Each of the 9 sheets that contain sulfur below was calculated with r2SCAN+D3(BJ) in GPAW 26.7.0, and the table gives the resulting interlayer binding energy and minimum direct gap.

<table>
<tr><th>crystal</th><th>form</th><th>binding energy of the two layers (J/m²)</th><th>minimum direct gap (eV)</th></tr>
<tr><td>Al2SeS</td><td>parallel, Se over S</td><td>0.157</td><td>2.88</td></tr>
<tr><td>GaInS2</td><td>parallel, S over S</td><td>0.160</td><td>2.05</td></tr>
<tr><td>Bi2S3</td><td>parallel, S over Bi</td><td>0.278</td><td>1.17</td></tr>
<tr><td>BiSbTe2S</td><td>parallel, Te over Te</td><td>0.316</td><td>0.75</td></tr>
<tr><td>GaInSeS</td><td>turned 180°, Se over In</td><td>0.252</td><td>1.75</td></tr>
<tr><td>HfSeS</td><td>parallel, Se over Hf</td><td>0.284</td><td>1.89</td></tr>
<tr><td>SnSeS</td><td>turned 180°, S over S</td><td>0.270</td><td>1.45</td></tr>
<tr><td>GaS</td><td>parallel, S over Ga</td><td>0.255</td><td>2.77</td></tr>
<tr><td>Bi2Te2S</td><td>turned 180°, Te over S</td><td>0.296</td><td>0.98</td></tr>
</table>

In most cases a crystal whose interlayer binding energy is higher than another's has a minimum direct gap that is smaller. One case against the tendency: HfSeS has an interlayer binding energy of 0.284 J/m² and SnSeS one of 0.270 J/m², but the minimum direct gap of HfSeS (1.89 eV) is larger than that of SnSeS (1.45 eV). Compare GaInSeS and GaS. Their interlayer binding energies nearly match (0.252 J/m² against 0.255 J/m²), while their minimum direct gaps are clearly apart (1.75 eV against 2.77 eV). Split by whether they contain bismuth, the crystals give mean minimum direct gaps of 0.97 eV (the 3 that do) and 2.13 eV (the rest). The minimum direct gap is largest for Al2SeS (2.88 eV) and smallest for BiSbTe2S (0.75 eV).